Point defects in crystals that contain nitrogen: outward shift of the neighbours, maximum shift of a host atom and defect formation energy

The following table holds 9 point defects in crystals that contain nitrogen. For each of them the outward shift of the neighbours, maximum shift of a host atom and defect formation energy were calculated with PBEsol, and the program used was the unnamed code.

```
crystal	crystal structure	defect	mean outward shift of neighbours (Å)	max. shift of a host atom (Å)	defect formation energy (eV)
Al3Ga2InN6	Pm	Al vacancy (site 2 of 3), cell of 23 atoms	0.247	0.27	8.95
Nb2WCN2	P3m1	Nb vacancy (next to 3 C and 3 N), cell of 23 atoms	0.067	0.12	4.51
TaNb3VN5	P3m1	Nb vacancy (site 3 of 3), cell of 39 atoms	0.070	0.16	4.02
Zr2Ti3N5	R-3m	Zr vacancy, cell of 39 atoms	0.051	0.08	3.26
HfTaN2	Amm2	N vacancy (site 2 of 2), cell of 35 atoms	-0.001	0.04	3.14
Hf6Al2CN	C2/m	Al vacancy, cell of 29 atoms	-0.027	0.09	2.89
Hf2AlN	P6_3/mmc	N-on-Al antisite, cell of 32 atoms	-0.027	0.21	1.31
Hf2InN	P6_3/mmc	Hf-on-In antisite, cell of 32 atoms	0.009	0.04	0.85
SiGeSnN4	Pm	Si-on-Sn antisite (site 1 of 2), cell of 28 atoms	-0.268	0.44	-3.96
```

The defect formation energy is highest for the Al vacancy in Al3Ga2InN6, at 8.95 eV, and lowest for the Si-on-Sn antisite in SiGeSnN4, at −3.96 eV. In most of the table, the defect formation energy grows with the outward shift of the neighbours, so that a larger outward shift of the neighbours tends to come with a higher defect formation energy. The Hf-on-In antisite in Hf2InN and the Al vacancy in Hf6Al2CN go against the tendency. Although the outward shift of the neighbours of the Hf-on-In antisite in Hf2InN is larger (0.009 Å versus −0.027 Å), its defect formation energy is lower than that of the Al vacancy in Hf6Al2CN (0.85 eV versus 2.89 eV). The energies below are for neutral defects, with atoms exchanged with the pure elements.